### Calculated mean nearest-neighbour distance and surface energy of films that contain tellurium

The table lists the mean nearest-neighbour distance and surface energy of 17 films that contain tellurium. All values were calculated with PET-OMAD-S in UPET 0.3.1.

\begin{tabular}{lrrrr}
\hline
crystal & crystal structure & film & mean nearest-neighbour distance (Å) & surface energy (J/m²) \\
\hline
LaSbTe(100) & P4/nmm & 6.5 Å & 3.1262 & 0.8 \\
CaMgTe2(11-20) & P3m1 & 4.7 Å & 2.9457 & 0.2 \\
ZrTe(11-20) & WC type & 11.4 Å & 2.8592 & 1.1 \\
Hf5Te4(001) & I4/m & 7.6 Å & 2.8284 & 1.2 \\
Pb3TeSeS(11-20) & P3m1 & 10.9 Å & 2.8279 & 0.5 \\
LiInTe2(110) & I-42d & 4.6 Å & 2.8062 & 0.2 \\
RbMo3Te3(0001) & P6\_3/m & 6.9 Å & 2.8004 & 0.8 \\
MgHgTe2(110) & I-42d & 6.8 Å & 2.7519 & 0.3 \\
PdPtTe2(11-20) & P-3m1 & 6.3 Å & 2.6646 & 0.6 \\
ZnCdTe2(11-20) & R3m & 9.0 Å & 2.6450 & 0.3 \\
Ge3Sn3Te3SeS2(010) & Cm & 12.4 Å & 2.6225 & 0.3 \\
ReTe2(110) & Pa-3 & 4.6 Å & 2.6176 & 0.8 \\
ZnSnTeSe(11-20) & R3m & 6.1 Å & 2.6005 & 0.4 \\
ZnTe(10-10) & wurtzite & 15.1 Å & 2.5953 & 0.3 \\
GaCuTe2(110) & I-42d & 8.5 Å & 2.5360 & 0.4 \\
GaCuTeSe(010) & Cc & 12.3 Å & 2.4167 & 0.4 \\
Pt2TeS(010) & P2\_1/m & 5.7 Å & 2.3731 & 0.9 \\
\hline
\end{tabular}

In this table, the surface energy and the mean nearest-neighbour distance show no clear relation. The mean nearest-neighbour distance of LaSbTe(100) is 3.1262 Å, the largest in the table. The mean nearest-neighbour distance of Pt2TeS(010) is 2.3731 Å, the smallest.